Density of states near the Fermi level, formation energy and mean nearest-neighbour distance of crystals of space group I4/mmm that contain arsenic

Listed below are the density of states near the Fermi level, formation energy and mean nearest-neighbour distance of 7 crystals of space group I4/mmm that contain arsenic. The values were calculated with VASP at the PBE+D3(BJ) level.

```
crystal   DOS within 0.2 eV of the Fermi level (states/eV per atom)  formation energy (eV/atom)  mean nearest-neighbour distance (Å)
TaAs2                                                         0.433                       -0.33                               2.7638
NbAs2                                                         0.464                       -0.47                               2.7547
CaHg2As2                                                      0.446                       -0.28                               2.7342
MoAs2                                                         0.677                       -0.05                               2.7329
PtAs2                                                         0.452                        0.02                               2.7094
PdAs2                                                         0.410                       -0.08                               2.7048
WAs2                                                          0.629                        0.19                               2.6582
```

A broad inverse correlation between mean nearest-neighbour distance and formation energy is observed, with a larger mean nearest-neighbour distance mostly going together with a lower formation energy. One counterexample is found in TaAs2, whose mean nearest-neighbour distance is larger than that of NbAs2 (2.7638 Å against 2.7547 Å) while its formation energy is higher (-0.33 eV/atom against -0.47 eV/atom). The upper end of the formation energy range is occupied by WAs2 (0.19 eV/atom) and the lower end by NbAs2 (-0.47 eV/atom).